All values in the table are calculated results: the outward shift of the neighbours and maximum gap near the Fermi level of 10 point defects in crystals that contain germanium, obtained with PBEsol in GPAW.

| crystal | crystal structure | defect | mean outward shift of neighbours (Å) | max. gap near the Fermi level (eV) |
|---|---|---|---|---|
| InCuGeSe4 | I-4 | Cu-on-In antisite, cell of 35 atoms | −0.226 | 0.6 |
| ScGeBiTe4 | – | Ge-on-Te antisite (next to 3 Bi and 3 Ge), sheet, cell of 28 atoms | −0.221 | 0.8 |
| Zr2SiGeO8 | P-4m2 | Ge-on-Zr antisite, cell of 24 atoms | −0.163 | 3.9 |
| ZrHf2GeO8 | I-42m | O vacancy (3-fold site), cell of 23 atoms | −0.035 | 2.3 |
| Hf4Ti2SiGeO16 | P-4m2 | Ti-on-Hf antisite (site 1 of 3), cell of 24 atoms | −0.034 | 2.4 |
| Si3Ge7 | R3m | Ge-on-Si antisite (site 3 of 3), cell of 40 atoms | 0.036 | 0.4 |
| Si9Ge | R3m | Ge-on-Si antisite (site 2 of 9), cell of 30 atoms | 0.038 | 0.4 |
| SiGe | Cm | Ge-on-Si antisite (next to 3 Ge and 1 Si), cell of 36 atoms | 0.038 | 0.4 |
| Ti4PdPt3Ge4 | P-43m | Pd-on-Ge antisite, cell of 24 atoms | 0.091 | 0.2 |
| MnGeP2Se6 | – | Ge-on-P antisite, sheet, cell of 30 atoms | 0.128 | 0.3 |

When we compare the maximum gap near the Fermi level with the outward shift of the neighbours, we see that a larger maximum gap near the Fermi level usually comes with a smaller outward shift of the neighbours. The Ti-on-Hf antisite in Hf4Ti2SiGeO16 and the Cu-on-In antisite in InCuGeSe4 depart from this pattern. The maximum gap near the Fermi level is larger for the Ti-on-Hf antisite in Hf4Ti2SiGeO16 (2.4 eV) than for the Cu-on-In antisite in InCuGeSe4 (0.6 eV), yet the outward shift of the neighbours of the Ti-on-Hf antisite in Hf4Ti2SiGeO16, at −0.034 Å, is larger than the −0.226 Å found for the Cu-on-In antisite in InCuGeSe4. The largest outward shift of the neighbours we found belongs to the Ge-on-P antisite in MnGeP2Se6, at 0.128 Å. The smallest belongs to the Cu-on-In antisite in InCuGeSe4, at −0.226 Å.